The table lists degree of spin polarisation near the Fermi level and density of states near the Fermi level for 9 crystals of two elements, calculated with LDA in SIESTA. Structures were relaxed beforehand with rev-vdW-DF2. Mean atomic mass is taken from the formula alone.

| crystal | degree of spin polarisation (%) | mean atomic mass (u) | DOS within 0.2 eV of the Fermi level (states/eV per atom) |
|---|---|---|---|
| VSe2 (R3m) | 19 | 69.63 | 0.75 |
| FeSe (zinc blende) | 1 | 67.41 | 1.15 |
| CrTe2 (P-3m1) | 49 | 102.40 | 0.52 |
| FeSe (NiAs type) | 39 | 67.41 | 1.16 |
| CrS2 (CdI2 type) | 84 | 38.71 | 0.68 |
| FeI2 (CdI2 type) | 99 | 103.21 | 1.30 |
| FeSe (wurtzite) | 24 | 67.41 | 0.80 |
| FeSe (rock salt) | 75 | 67.41 | 1.89 |
| TiCl3 (R-3) | 99 | 38.55 | 0.66 |

Mean atomic mass and degree of spin polarisation near the Fermi level are not clearly related here. For the 5 crystals that contain selenium, mean degree of spin polarisation near the Fermi level is 32 %. For all others it is 83 %.